Table of crystals that contain oxygen with their band gap on the k-point mesh and maximum atomic spin moment

For 9 crystals that contain oxygen, the table gives the band gap on the k-point mesh and maximum atomic spin moment that r2SCAN calculations in VASP yield. A relaxation with PBE+U precedes these calculations and supplies the structures. Gaps under 0.1 eV are given as zero. Unlike the other columns, the mean atomic mass comes from the formula alone, not from the calculations.

| crystal | structure | mean atomic mass (u) | gap on the k-point mesh (eV) | max. spin moment of an atom (μB) |
|---|---|---|---|---|
| CoAuPO4 | Cmcm | 50 | 0.63 | 2.73 |
| VZn2BiO6 | P-1 | 49 | 2.85 | 0.00 |
| Sr2CrCu2O5 | Immm | 43 | 0.00 | 3.42 |
| MnCdFeO4 | Pnma | 41 | 0.36 | 4.08 |
| ZrNb2CoO8 | P2 | 39 | 1.71 | 2.70 |
| BaNb4V2O16 | Amm2 | 38 | 0.84 | 0.00 |
| Cr3GaCu2O8 | R-3m | 34 | 0.00 | 2.80 |
| CaMn2Al2O7 | C2/c | 26 | 0.69 | 3.71 |
| Na4CoO3 | Cc | 25 | 1.21 | 2.52 |

The band gap on the k-point mesh and the maximum atomic spin moment tend to move in opposite directions: a larger band gap on the k-point mesh usually comes with a smaller maximum atomic spin moment. The tendency does not hold for ZrNb2CoO8 and BaNb4V2O16. Although ZrNb2CoO8 has a larger band gap on the k-point mesh (1.71 eV against 0.84 eV), its maximum atomic spin moment is larger than that of BaNb4V2O16 (2.70 μB against 0.00 μB). The comparison of CaMn2Al2O7 with Cr3GaCu2O8 shows the same kind of departure. With 0.69 eV against 0.00 eV, CaMn2Al2O7 has the larger band gap on the k-point mesh, but its maximum atomic spin moment of 3.71 μB is larger than that of Cr3GaCu2O8, which is 2.80 μB.